For 13 sulfur interstitials in crystals that contain sulfur, the table gives the maximum shift of a host atom and gap between filled and empty levels. These are calculated values, obtained with PBEsol in VASP 6.6.1.

```
crystal     crystal structure                                                                     defect  max. shift of a host atom (Å)  gap between filled and empty levels (eV)
CdZnS2                  P-4m2                                           S interstitial, cell of 33 atoms                           1.13                                      1.11
Zn2Cd2Se3S                 Pm                                           S interstitial, cell of 33 atoms                           1.17                                      0.96
ZnHgS2                   P3m1                                           S interstitial, cell of 37 atoms                           1.05                                      0.54
TiSn3SeS7                  Cm                                           S interstitial, cell of 25 atoms                           1.08                                      0.25
ZrSnSe2S2                  Cm                                           S interstitial, cell of 25 atoms                           1.66                                      0.00
ZrSiS                  P4/nmm  S interstitial, −2.4% biaxial strain in the (001) plane, cell of 25 atoms                           1.70                                      0.00
HgS               zinc blende                                           S interstitial, cell of 33 atoms                           1.11                                      0.00
NaS                  P6_3/mmc   S interstitial, +1% biaxial strain in the (0001) plane, cell of 33 atoms                           1.32                                      1.29
Hg2TeS                 P6_3mc                                           S interstitial, cell of 33 atoms                           0.42                                      0.00
Mg6SeS5                  P3m1                                           S interstitial, cell of 37 atoms                           1.47                                      2.23
Sn2Pb3S5                 C2/m                                           S interstitial, cell of 31 atoms                           1.01                                      0.17
CdHgS2                   P3m1                                           S interstitial, cell of 37 atoms                           1.01                                      0.03
TiS2                    Fd-3m                                           S interstitial, cell of 25 atoms                           1.09                                      0.08
```

In this table, the S interstitial in ZrSiS has the largest maximum shift of a host atom, at 1.70 Å, and the S interstitial in Hg2TeS the smallest, at 0.42 Å. Sorting the crystals by gap between filled and empty levels does not put them in any recognizable order of maximum shift of a host atom. Taking only the 4 crystals that contain mercury, the mean maximum shift of a host atom is 0.90 Å. The remaining crystals average 1.29 Å.